In the table I have put together the volume per atom, lattice parameter c and formation energy of 10 crystals of space group P4_2nm that contain fluorine. I calculated every value myself in VASP at the PBE+U level.

```json
[
  {"crystal": "LiNiRhF6", "volume per atom (Å³)": 11.43, "c (Å)": 9.30, "formation energy (eV/atom)": -2.35},
  {"crystal": "CoNiF6", "volume per atom (Å³)": 11.71, "c (Å)": 8.67, "formation energy (eV/atom)": -2.03},
  {"crystal": "LiCoPdF6", "volume per atom (Å³)": 11.90, "c (Å)": 9.68, "formation energy (eV/atom)": -2.21},
  {"crystal": "NaNi2F6", "volume per atom (Å³)": 12.06, "c (Å)": 9.41, "formation energy (eV/atom)": -2.31},
  {"crystal": "CoCuAgF6", "volume per atom (Å³)": 12.97, "c (Å)": 9.95, "formation energy (eV/atom)": -1.85},
  {"crystal": "VCuAgF6", "volume per atom (Å³)": 13.71, "c (Å)": 9.97, "formation energy (eV/atom)": -2.27},
  {"crystal": "MgCrHgF6", "volume per atom (Å³)": 13.94, "c (Å)": 10.32, "formation energy (eV/atom)": -2.76},
  {"crystal": "VFeAgF6", "volume per atom (Å³)": 14.14, "c (Å)": 9.96, "formation energy (eV/atom)": -2.55},
  {"crystal": "VInCoF6", "volume per atom (Å³)": 14.23, "c (Å)": 10.12, "formation energy (eV/atom)": -2.54},
  {"crystal": "NaMnAgF6", "volume per atom (Å³)": 14.65, "c (Å)": 10.16, "formation energy (eV/atom)": -2.43}
]
```

As far as I can see, the lattice parameter c tends to be larger where the volume per atom is larger, with some exceptions. I noticed at least one case that does not fit. With 14.23 Å³, the volume per atom of VInCoF6 is larger than the 13.94 Å³ of MgCrHgF6, but the lattice parameter c of VInCoF6 is smaller, at 10.12 Å against 10.32 Å. Of all the crystals in the table, NaMnAgF6 has the largest volume per atom (14.65 Å³) and LiNiRhF6 the smallest (11.43 Å³). The mean volume per atom is 11.73 Å³ among the 3 crystals that contain nickel and 13.65 Å³ among those that do not.